**Films with (11-20) faces: electron affinity, mean nearest-neighbour distance and minimum direct gap**

With VASP, the electron affinity, mean nearest-neighbour distance and minimum direct gap were computed at the PBE level for 11 films with (11-20) faces, which are collected in the following table.

```
crystal	crystal structure	film	electron affinity (eV)	mean nearest-neighbour distance (Å)	minimum direct gap (eV)
Sr2IBrCl2(11-20)	R3m	9.6 Å	2.834	2.95	3.759
MgSiO3(11-20)	R-3	9.6 Å	3.188	1.79	3.501
Al2CO(11-20)	P-6m2	10.4 Å	2.913	1.95	2.328
Cd3Te2Se(11-20)	P3m1	4.6 Å	3.622	2.70	1.905
ZnCdTe2(11-20)	R3m	9.0 Å	3.780	2.69	1.516
Al2In3As4P(11-20)	R3m	8.4 Å	3.955	2.53	1.181
InCuO2(11-20)	P3m1	3.5 Å	4.199	1.97	0.986
Al2Ga3As4P(11-20)	R3m	6.0 Å	4.845	2.44	0.538
SiC3(11-20)	R3m	4.3 Å	4.167	1.56	0.506
PdPtTe2(11-20)	R3m	4.0 Å	4.955	2.56	0.376
InCuSeS(11-20)	P3m1	8.0 Å	4.650	2.39	0.259
```

Crystals with a larger minimum direct gap tend to have a smaller electron affinity. One deviation is found for MgSiO3(11-20) and Al2CO(11-20). The minimum direct gap is 3.501 eV for MgSiO3(11-20) and 2.328 eV for Al2CO(11-20), while the electron affinity is 3.188 eV and 2.913 eV, so the electron affinity of MgSiO3(11-20) is larger despite its larger minimum direct gap. The minimum direct gap ranges from 0.259 eV for InCuSeS(11-20) to 3.759 eV for Sr2IBrCl2(11-20).